The table lists the substitution energy and distance to the site's neighbours of 14 point defects in crystals that contain antimony. All values were calculated with LDA in CP2K 2026.2.

<table>
<tr><th>crystal</th><th>crystal structure</th><th>defect</th><th>substitution energy (eV)</th><th>mean distance to neighbours (Å)</th></tr>
<tr><td>GeBiSbTe4</td><td>R3m</td><td>Al-doped, cell of 28 atoms</td><td>-0.35</td><td>2.7670</td></tr>
<tr><td>Zr2CuSb3</td><td>P-4m2</td><td>As-doped, cell of 24 atoms</td><td>-0.21</td><td>2.7562</td></tr>
<tr><td>Ga3InSb2As2</td><td>P3m1</td><td>Al-doped, +1.6% biaxial strain in the (0001) plane, cell of 32 atoms</td><td>-0.28</td><td>2.6107</td></tr>
<tr><td>Bi2Sb4Te9</td><td>Cm</td><td>Br-doped, cell of 30 atoms</td><td>-0.68</td><td>3.2213</td></tr>
<tr><td>Sb2Te3</td><td>R-3m</td><td>Se-doped, cell of 35 atoms</td><td>-0.07</td><td>2.8085</td></tr>
<tr><td>In3SbAsP</td><td>Pm</td><td>Si-doped, cell of 24 atoms</td><td>1.22</td><td>2.5346</td></tr>
<tr><td>In2BiSb</td><td>–</td><td>Ge-doped, sheet, cell of 24 atoms</td><td>0.79</td><td>2.8611</td></tr>
<tr><td>GeSb2Te3S</td><td>R3m</td><td>Bi-doped, cell of 28 atoms</td><td>-0.15</td><td>3.1198</td></tr>
<tr><td>Sb2AsS2</td><td>C2/m</td><td>Ge-doped, cell of 30 atoms</td><td>0.69</td><td>2.6040</td></tr>
<tr><td>AlGa2SbAs2</td><td>P3m1</td><td>Cd-doped, cell of 24 atoms</td><td>0.91</td><td>2.6035</td></tr>
<tr><td>PbSb2Te4</td><td>R-3m</td><td>Cl-doped, cell of 28 atoms</td><td>-0.38</td><td>2.9280</td></tr>
<tr><td>SbSBr</td><td>Pnma</td><td>Cl-doped, cell of 24 atoms</td><td>-0.06</td><td>2.8037</td></tr>
<tr><td>Sb4Te3Se3</td><td>P-1</td><td>Cl-doped, cell of 30 atoms</td><td>-0.59</td><td>3.1189</td></tr>
<tr><td>GeSb2Te2S2</td><td>R3m</td><td>Cu-doped, cell of 28 atoms</td><td>0.92</td><td>2.6812</td></tr>
</table>

The distance to the site's neighbours ranges from 2.5346 Å for Si-doped In3SbAsP to 3.2213 Å for Br-doped Bi2Sb4Te9. As a rule, the substitution energy is lower where the distance to the site's neighbours is larger. The rule is not strict. Not every pair fits. For Ge-doped In2BiSb the distance to the site's neighbours is 2.8611 Å and the substitution energy is 0.79 eV. For Al-doped Ga3InSb2As2 they are 2.6107 Å and -0.28 eV. The substitution energy of Ge-doped In2BiSb is higher, although its distance to the site's neighbours is larger.